Here are Poisson's ratio and Young's modulus for 11 crystals that contain indium. None of these are measured. They were calculated with PBE in CP2K.

| crystal | structure | Poisson's ratio | Young's modulus (GPa) |
|---|---|---|---|
| Lu2InSbO6 | R3 | 0.321 | 136.02 |
| In3AsN2 | I-4m2 | 0.355 | 74.05 |
| GaIn2BiO6 | R3 | 0.329 | 133.52 |
| Zr3InN4 | Pm-3m | 0.288 | 267.08 |
| AlGaInN3 | Imm2 | 0.273 | 213.74 |
| Sc3InN | Pm-3m | 0.193 | 191.10 |
| ScIn3 | Cu3Au type | 0.332 | 56.18 |
| LiIn | CsCl type | 0.250 | 47.83 |
| Al2InAs3 | P3m1 | 0.258 | 86.48 |
| Ga3In2As2P3 | Cm | 0.248 | 93.66 |
| In2TeSe | P4/mmm | 0.304 | 52.82 |

In this table, Young's modulus and Poisson's ratio show no clear relation. The Poisson's ratio ranges from 0.193 for Sc3InN to 0.355 for In3AsN2.